**Density, mean nearest-neighbour distance and band gap of crystals that contain nitrogen**

We calculate the density, mean nearest-neighbour distance and band gap of 13 crystals that contain nitrogen. We use r2SCAN+rVV10 and run the calculations in VASP. The table below shows the results. The column of mean atomic mass needs no calculation. The formula determines it.

| crystal | density (g/cm³) | mean nearest-neighbour distance (Å) | mean atomic mass (u) | band gap (eV) |
|---|---|---|---|---|
| Hf3Mo3CN5 (P2/m) | 11.458 | 2.1481 | 75.4 | 0.000 |
| Ta2V3CN4 (P3m1) | 10.055 | 2.1101 | 58.3 | 0.000 |
| HfTiN2 (P4/mmm) | 9.974 | 2.1928 | 63.6 | 0.000 |
| GaAuIN (R3m) | 8.017 | 2.4963 | 101.9 | 0.000 |
| Hf3Ge3N8 (R3) | 7.792 | 1.8901 | 61.8 | 1.656 |
| Ga2InSbN2 (Imm2) | 6.606 | 2.1458 | 67.3 | 0.000 |
| Ga2PN (P4/mmm) | 5.792 | 2.3637 | 46.1 | 0.000 |
| AlGaSbN (P3m1) | 5.151 | 2.0997 | 58.1 | 0.000 |
| In2B4PN5 (P3m1) | 4.601 | 1.8509 | 31.2 | 0.000 |
| Al2B4PN5 (P3m1) | 2.948 | 1.7054 | 16.5 | 0.000 |
| Al2GaB3P3N3 (P-62m) | 2.691 | 1.8230 | 24.3 | 0.533 |
| ScBN2 (Cmm2) | 2.600 | 1.5998 | 20.9 | 0.000 |
| Al3B5P2N6 (P3m1) | 2.229 | 1.7062 | 17.6 | 0.315 |

- At the top of the mean nearest-neighbour distance scale stands GaAuIN, with 2.4963 Å. At the bottom stands ScBN2, with 1.5998 Å.
- The mean atomic mass and the mean nearest-neighbour distance tend to rise together. A higher mean atomic mass usually goes with a larger mean nearest-neighbour distance.
- An exception is Hf3Ge3N8 against Ga2PN: Hf3Ge3N8 has the higher mean atomic mass of the two (61.8 u against 46.1 u), yet its mean nearest-neighbour distance of 1.8901 Å is smaller than that of Ga2PN (2.3637 Å).

These calculations do not show whether all of these crystals can be made. Some of them exist only on paper.